# Crystals of space group P31m: effective hole mass, lattice parameter c, effective electron mass and mean nearest-neighbour distance

The following table contains calculated values: the effective hole mass, lattice parameter c, effective electron mass and mean nearest-neighbour distance of 6 crystals of space group P31m, obtained with AM05 in SIESTA.

| crystal | hole mass (mₑ) | c (Å) | electron mass (mₑ) | mean nearest-neighbour distance (Å) |
|---|---|---|---|---|
| ScAl2In3N6 | 0.566 | 5.4516 | 0.197 | 1.991 |
| Mg3Zn3Te5Se | 0.369 | 7.2104 | 0.126 | 2.620 |
| Mg3Zn3TeSe5 | 0.349 | 6.7786 | 0.137 | 2.503 |
| Zn6Te3Se2S | 0.232 | 6.8010 | 0.104 | 2.464 |
| Zn5CdTe6 | 0.230 | 7.1776 | 0.086 | 2.672 |
| Al5InSb6 | 0.178 | 7.2499 | 0.153 | 2.690 |

The lattice parameter c is largest for Al5InSb6, at 7.2499 Å, and smallest for ScAl2In3N6, at 5.4516 Å. In general, a larger lattice parameter c goes together with a larger mean nearest-neighbour distance. An exception is Mg3Zn3Te5Se. Its lattice parameter c of 7.2104 Å exceeds the 7.1776 Å of Zn5CdTe6, but its mean nearest-neighbour distance, 2.620 Å, is smaller than that of Zn5CdTe6, 2.672 Å.